Here are 12 crystals of two elements. For each I give the volume per atom and formation energy as I calculated them at the SevenNet-l3i5 level with SevenNet.

```
crystal  structure  volume per atom (Å³)  formation energy (eV/atom)
Ta2O5         Pbam                 18.13                      −2.774
SrF2      fluorite                 16.78                      −3.987
NbAl2     fluorite                 20.88                       0.468
Zr3N        P6_322                 18.49                      −1.000
Al5Ru       I4/mcm                 16.79                      −0.409
AgW           Cmmm                 16.48                       0.699
TiRh7        Fm-3m                 14.28                      −0.330
Au8Sn       I4/mmm                 18.78                      −0.029
Ge5Sn3        P3m1                 28.12                       0.048
Mn3Ga       I4/mmm                 12.15                      −0.019
Cr2B        I4/mcm                  9.42                      −0.441
SiO2        P6_522                 18.41                      −2.791
```

As far as I can tell, knowing the volume per atom of a crystal in this set tells you little about its formation energy. I get the highest formation energy for AgW (0.699 eV/atom) and the lowest formation energy for SrF2 (−3.987 eV/atom). SrF2 and Al5Ru have nearly the same volume per atom (16.78 Å³ and 16.79 Å³), but their formation energies differ clearly: −3.987 eV/atom and −0.409 eV/atom.